Table of longitudinal speed of sound, volume per atom, bulk modulus and elastic constant C11 for crystals of two elements

This table holds calculated longitudinal speed of sound, volume per atom, bulk modulus and elastic constant C11 for 12 crystals of two elements, obtained with PET-OMAD-S+D3(BJ) in UPET 0.3.1.

```
crystal             longitudinal speed of sound (km/s)  volume per atom (Å³)  bulk modulus (GPa)  C11 (GPa)
ZnO (wurtzite)                                   5.814                  11.6              148.60        199
GeO2 (rutile)                                    8.067                   9.3              235.45        285
CuCl (zinc blende)                               4.148                  17.9               69.90         75
LiBr (rock salt)                                 3.957                  18.7               30.63         63
CdSe (zinc blende)                               3.574                  27.3               56.32         66
CaCl2 (fluorite)                                 5.011                  23.4               45.42         98
CdTe (wurtzite)                                  3.183                  33.0               44.65         62
AlN (rock salt)                                 11.766                   8.1              265.93        480
GaP (zinc blende)                                5.822                  19.5               84.17        124
BP (zinc blende)                                10.640                  11.3              165.82        308
AlSb (zinc blende)                               4.700                  28.2               56.40         83
SrS (rock salt)                                  5.154                  25.6               56.98        136
```

CdTe had the largest volume per atom, 33.0 Å³, and AlN the smallest, 8.1 Å³. As a tendency, crystals with a higher bulk modulus showed a smaller volume per atom. One exception was AlSb: its bulk modulus was higher than that of LiBr (56.40 GPa against 30.63 GPa), yet its volume per atom was larger (28.2 Å³ against 18.7 Å³).